Computed formation energy, density and minimum optical phonon frequency in a set of crystals that contain oxygen

The table below lists formation energy, density and minimum optical phonon frequency for 7 crystals that contain oxygen, calculated with MACE-MPA-0 in MACE.

```
crystal	structure	formation energy (eV/atom)	density (g/cm³)	min. optical phonon at Γ (cm⁻¹)
Hg3SiO5	P4/nmm	-1.1779	9.06	-139.3
Ag3PO4	P-43n	-1.2058	6.05	-37.1
Ca2TaSnO6	P4/mmm	-2.5757	5.86	-146.1
Sr2LaNbO6	Pmm2	-3.0449	4.64	-86.2
BaCaHf2O6	I4mm	-3.4785	7.21	-116.5
CaLa2HfO6	P2_1/c	-3.5896	6.70	62.6
HfO2	Pca2_1	-3.7090	10.36	110.3
```

Among these crystals the minimum optical phonon frequency is highest for HfO2 (110.3 cm⁻¹) and lowest for Ca2TaSnO6 (-146.1 cm⁻¹). A higher minimum optical phonon frequency mostly goes together with a lower formation energy in this table. Compared with BaCaHf2O6, Ag3PO4 has a higher minimum optical phonon frequency, -37.1 cm⁻¹ against -116.5 cm⁻¹. Its formation energy, however, is higher: -1.2058 eV/atom against -3.4785 eV/atom. The 3 crystals that contain hafnium have a mean minimum optical phonon frequency of 18.8 cm⁻¹. The others have a mean of -102.2 cm⁻¹.

In the table below, a negative phonon frequency denotes an imaginary frequency. Such a value indicates that the structure is not stable in this form. The calculations do not establish that every one of these crystals can be produced. Some of them exist only on paper.